Computed maximum shift of a host atom and defect formation energy of nickel interstitials

For 8 nickel interstitials, the maximum shift of a host atom and defect formation energy were computed with VASP using PBEsol. The values are collected in the table below.

| crystal | crystal structure | defect | max. shift of a host atom (Å) | defect formation energy (eV) |
|---|---|---|---|---|
| NiTe2 | CdI2 type | Ni interstitial, cell of 28 atoms | 0.05 | −0.063 |
| TiNiSn | half-Heusler | Ni interstitial, cell of 25 atoms | 0.05 | 0.238 |
| BaAl9FeNi | P-6m2 | Ni interstitial, cell of 25 atoms | 0.65 | 0.349 |
| CoNiSi4 | R-3m | Ni interstitial, cell of 25 atoms | 0.09 | 0.505 |
| Zr2NiPtSn2 | R3m | Ni interstitial, cell of 25 atoms | 0.08 | 0.580 |
| CoNi3Si8 | Pmmm | Ni interstitial, cell of 25 atoms | 0.10 | 0.585 |
| NiMoP2 | P6_3/mmc | Ni interstitial, cell of 33 atoms | 0.22 | 0.955 |
| Cs2NiO2 | I4/mmm | Ni interstitial, cell of 26 atoms | 0.82 | 2.128 |

Crystals with a higher defect formation energy tend to have a larger maximum shift of a host atom as well. Counter to this trend, the defect formation energy of the Ni interstitial in Zr2NiPtSn2 (0.580 eV) is higher than that of the Ni interstitial in BaAl9FeNi (0.349 eV), and yet the maximum shift of a host atom of the Ni interstitial in Zr2NiPtSn2 (0.08 Å) is smaller than that of the Ni interstitial in BaAl9FeNi (0.65 Å). The defects are neutral, and their energies refer to atoms exchanged with the pure elements.